# Crystals of space group I4/mcm: density and volume per atom

This table holds density and volume per atom for 10 crystals of space group I4/mcm. The calculations used PBE as implemented in GPAW 26.7.0. Mean atomic masses come from the formulas, not from the calculations.

| crystal | density (g/cm³) | mean atomic mass (u) | volume per atom (Å³) |
|---|---|---|---|
| MgHg2N2 | 8.65 | 91 | 17.421 |
| LiHF2 | 2.35 | 11 | 8.108 |
| CaTiO3 | 3.93 | 27 | 11.491 |
| NaHF2 | 2.49 | 15 | 10.351 |
| CaMnO3 | 4.48 | 29 | 10.605 |
| In5Bi3 | 8.43 | 150 | 29.581 |
| Ca5Ge3H | 3.18 | 47 | 24.332 |
| SrPdF4 | 4.72 | 45 | 15.838 |
| Mo5Ge3 | 9.50 | 87 | 15.249 |
| SrHfO3 | 7.43 | 63 | 14.044 |

The volume per atom is largest for In5Bi3, with 29.581 Å³, and smallest for LiHF2, with 8.108 Å³. In most cases, the crystal with the higher mean atomic mass also has the larger volume per atom. The trend fails for Mo5Ge3 and Ca5Ge3H. Mo5Ge3 has the higher mean atomic mass of the two, 87 u against 47 u. Still, its volume per atom is smaller, at 15.249 Å³ against 24.332 Å³. For the 3 crystals that contain fluorine, the volume per atom averages 11.432 Å³. The remaining crystals average 17.532 Å³.